## Calculated distance to the site's neighbours and change in volume per atom for point defects in crystals that contain antimony

The table below lists distance to the site's neighbours and change in volume per atom for 9 point defects in crystals that contain antimony. All values were calculated with PET-OMat-S+D3(BJ) in UPET 0.3.1.

| crystal | crystal structure | defect | mean distance to neighbours (Å) | change in volume (%) |
|---|---|---|---|---|
| Ga3SbP2 | P3m1 | 16.7% Cd | 2.535 | 3.336 |
| BiSb3Te4Se2 | P1 | Cl-doped, cell of 30 atoms | 2.961 | 1.098 |
| Na3Sb | P6_3/mmc | Bi-doped, cell of 24 atoms | 3.283 | 0.988 |
| Sb2TeSe2 | R3m | Cl-doped, cell of 35 atoms | 3.081 | 0.729 |
| Al2SbAs | Cm | 4.17% Ge | 2.602 | -0.007 |
| SbSeI | Pnma | 12.5% Te | 2.988 | -1.195 |
| Sb4Te3Se3 | Pm | Si-doped, cell of 40 atoms | 2.859 | -1.268 |
| GaInSb2 | R3m | 25% Zn, −1.5% biaxial strain in the (0001) plane | 2.617 | -1.514 |
| AlInSbAs | R3m | Zn-doped, cell of 32 atoms | 2.553 | -1.824 |

Distance to the site's neighbours and change in volume per atom don't seem to be related here in any clear way.